Crystals that contain carbon: minimum direct gap, density and mean nearest-neighbour distance

The minimum direct gap, density and mean nearest-neighbour distance shown here were calculated for 13 crystals that contain carbon with SIESTA at the PBEsol+D3 level.

| crystal | structure | minimum direct gap (eV) | density (g/cm³) | mean nearest-neighbour distance (Å) |
|---|---|---|---|---|
| SrCO3 | R-3c | 4.936 | 3.5 | 1.54 |
| SiC | wurtzite | 3.835 | 3.2 | 1.89 |
| CO2 | C2/c | 6.991 | 3.2 | 1.38 |
| SiSnC2 | R3m | 2.082 | 5.4 | 1.96 |
| SiC | zinc blende | 4.452 | 3.2 | 1.89 |
| Si4GeC5 | R3m | 3.180 | 3.8 | 1.90 |
| Si2PbC3 | P3m1 | 1.483 | 6.5 | 1.93 |
| BaCO3 | R-3c | 4.460 | 4.0 | 1.57 |
| CaC2 | I4/mmm | 2.044 | 2.3 | 1.71 |
| K2CaC2O6 | R-3m | 4.335 | 2.7 | 1.66 |
| CO2 | P3_121 | 6.183 | 3.4 | 1.40 |
| CO2 | P6_222 | 6.171 | 3.0 | 1.40 |
| Ge2CO6 | C222 | 3.029 | 3.6 | 1.56 |

The largest minimum direct gap belongs to CO2 (C2/c) with 6.991 eV, the smallest minimum direct gap to Si2PbC3 with 1.483 eV. Crystals with larger minimum direct gaps mostly have smaller mean nearest-neighbour distances. The trend does not always hold. SiC (zinc blende) has a larger minimum direct gap than Ge2CO6 (4.452 eV against 3.029 eV), yet its mean nearest-neighbour distance is larger: 1.89 Å compared with 1.56 Å. The 7 crystals that contain oxygen have a mean minimum direct gap of 5.158 eV, the others one of 2.846 eV.